The table below holds the gap between filled and empty levels and maximum atomic spin moment of 15 point defects in crystals that contain oxygen, obtained from r2SCAN calculations performed in GPAW 26.7.0.

<table>
<tr><th>crystal</th><th>crystal structure</th><th>defect</th><th>gap between filled and empty levels (eV)</th><th>max. spin moment of an atom (μB)</th></tr>
<tr><td>SrAu2O4</td><td>I4_1/a</td><td>Rb-doped, cell of 28 atoms</td><td>0.0</td><td>0.06</td></tr>
<tr><td>CaAs2O6</td><td>P-31m</td><td>Ge-doped, cell of 27 atoms</td><td>0.0</td><td>0.07</td></tr>
<tr><td>Na3SbO4</td><td>P-43n</td><td>Ge-doped, cell of 32 atoms</td><td>0.0</td><td>0.14</td></tr>
<tr><td>SiO2</td><td>P3_221</td><td>Al-doped, cell of 27 atoms</td><td>0.0</td><td>0.16</td></tr>
<tr><td>Al2O3</td><td>R-3</td><td>P-doped, cell of 40 atoms</td><td>1.4</td><td>0.29</td></tr>
<tr><td>BAsO4</td><td>I-4</td><td>B-on-As antisite, cell of 30 atoms</td><td>1.4</td><td>0.30</td></tr>
<tr><td>Zn2Ni3O8</td><td>P6_3mc</td><td>Zn vacancy (6-fold site), cell of 25 atoms</td><td>0.0</td><td>0.30</td></tr>
<tr><td>LaYP2O8</td><td>I-4m2</td><td>P vacancy (site 1 of 2), cell of 35 atoms</td><td>1.0</td><td>0.31</td></tr>
<tr><td>SiGe3O8</td><td>C2</td><td>In-doped, cell of 24 atoms</td><td>0.1</td><td>0.35</td></tr>
<tr><td>CsSbP2O8</td><td>P-3</td><td>P vacancy, cell of 35 atoms</td><td>1.8</td><td>0.42</td></tr>
<tr><td>HfWO5</td><td>Cc</td><td>Nb-doped, cell of 28 atoms</td><td>0.7</td><td>0.44</td></tr>
<tr><td>Zr3TiO8</td><td>I-42m</td><td>Cl-doped, cell of 24 atoms</td><td>0.5</td><td>0.78</td></tr>
<tr><td>TiVO3</td><td>R3c</td><td>25% Pb</td><td>0.3</td><td>2.32</td></tr>
<tr><td>MgCr2O4</td><td>spinel</td><td>Mg-on-Cr antisite, cell of 28 atoms</td><td>0.0</td><td>2.74</td></tr>
<tr><td>Zn2CdO3</td><td>Cm</td><td>25% Mn</td><td>0.0</td><td>4.29</td></tr>
</table>

Across these crystals, the gap between filled and empty levels does not follow the maximum atomic spin moment in any evident way. The largest maximum atomic spin moment belongs to Zn2CdO3 with 25% Mn (4.29 μB), the smallest to Rb-doped SrAu2O4 (0.06 μB).